## Ionisation energy, electron affinity and band gap, films with (110) faces

This table gives 11 films with (110) faces with their ionisation energy, electron affinity and band gap, calculated in GPAW with PBEsol+D3(BJ). All structures had been relaxed with PBEsol before these calculations.

| crystal | crystal structure | film | ionisation energy (eV) | electron affinity (eV) | band gap (eV) |
|---|---|---|---|---|---|
| SiO2(110) | C222_1 | 4.3 Å | 8.14 | 2.3 | 5.9 |
| Cd2As2SO6(110) | – | 11 Å, S at the surface | 6.72 | 4.9 | 1.8 |
| AlAgS2(110) | I-42d | 6.0 Å | 6.11 | 4.3 | 1.8 |
| ZnS(110) | zinc blende | 17.0 Å | 6.04 | 3.8 | 2.3 |
| GaN(110) | zinc blende | 6.4 Å | 5.88 | 4.2 | 1.7 |
| SnSeS(110) | – | 8 Å, S at the surface | 5.82 | 5.1 | 0.7 |
| AlN(110) | zinc blende | 6.2 Å | 5.81 | 3.3 | 2.5 |
| BeTe(110) | – | 12 Å, Te at the surface | 5.45 | 2.1 | 3.4 |
| MgS(110) | rock salt | 20.1 Å | 5.06 | 3.3 | 1.8 |
| InAs(110) | zinc blende | 8.6 Å | 4.86 | 3.9 | 0.9 |
| Na2HF(110) | P4/mmm | 9.4 Å | 4.36 | 0.7 | 3.7 |

A larger electron affinity generally goes with a smaller band gap here, though not in every case. Compare Cd2As2SO6(110) and InAs(110). Cd2As2SO6(110) has a larger electron affinity (4.9 eV vs 3.9 eV), but its band gap is larger: 1.8 eV vs 0.9 eV. Mean band gap: 1.7 eV for the 5 crystals that contain sulfur, 3.0 eV for the others. SiO2(110) has the largest band gap at 5.9 eV. SnSeS(110) has the smallest band gap at 0.7 eV.